For 9 crystals of space group R-3m, the formation energy and density of states near the Fermi level were calculated with PBEsol. The calculations were run in VASP 6.6.1, and the results are collected in the table below. The mean atomic mass requires no calculation of the crystal. It is fixed by the composition.

| crystal | formation energy (eV/atom) | DOS within 0.2 eV of the Fermi level (states/eV per atom) | mean atomic mass (u) |
|---|---|---|---|
| ZrCuH6 | −0.05 | 0.2 | 20.10 |
| Li6ZnCd | −0.12 | 0.5 | 27.43 |
| CoAgSi4 | −0.08 | 0.5 | 46.52 |
| ZnPdO2 | −0.81 | 0.7 | 50.95 |
| Fe5Cu3 | 0.17 | 1.0 | 58.73 |
| Hf5CN4 | −1.81 | 0.3 | 96.05 |
| Rh3Pb2S2 | −0.41 | 0.5 | 112.46 |
| CuPt | −0.16 | 0.4 | 129.31 |
| Hg4As | 0.16 | 0.5 | 175.46 |

Knowing the density of states near the Fermi level of a crystal in this table says little about its formation energy. The formation energy ranges from −1.81 eV/atom for Hf5CN4 to 0.17 eV/atom for Fe5Cu3.